# Calculated volume per atom, formation energy and density of crystals of space group Cmce

The table below lists the volume per atom, formation energy and density of 8 crystals of space group Cmce, calculated with r2SCAN in VASP.

```
crystal   volume per atom (Å³)  formation energy (eV/atom)  density (g/cm³)
LaTeO                     23.7                       -2.64            6.587
Ag3AuSn4                  23.1                        0.03            8.940
LaSeO                     21.0                       -2.88            6.177
Ag2Se                     20.8                       -0.09            7.861
LaSO                      19.5                       -2.95            5.308
Ag2S                      18.8                       -0.06            7.298
RuGe2                     16.2                       -0.06            8.437
CoGe2                     14.1                       -0.04            7.995
```

The formation energy and the density broadly rise together. Crystals with a higher formation energy mostly also have a higher density. An exception is Ag2S: its formation energy (-0.06 eV/atom) is higher than that of Ag2Se (-0.09 eV/atom), yet its density (7.298 g/cm³) is lower than that of Ag2Se (7.861 g/cm³).

For LaSO 5.308 g/cm³, LaSeO 6.177 g/cm³, LaTeO 6.587 g/cm³, with one element exchanged down the periodic table, the density increases monotonically. Of the crystals listed, 3 contain lanthanum. Their mean density is 6.024 g/cm³, while the others have a mean of 8.106 g/cm³. LaSO shows the lowest density (5.308 g/cm³), and Ag3AuSn4 the highest (8.940 g/cm³).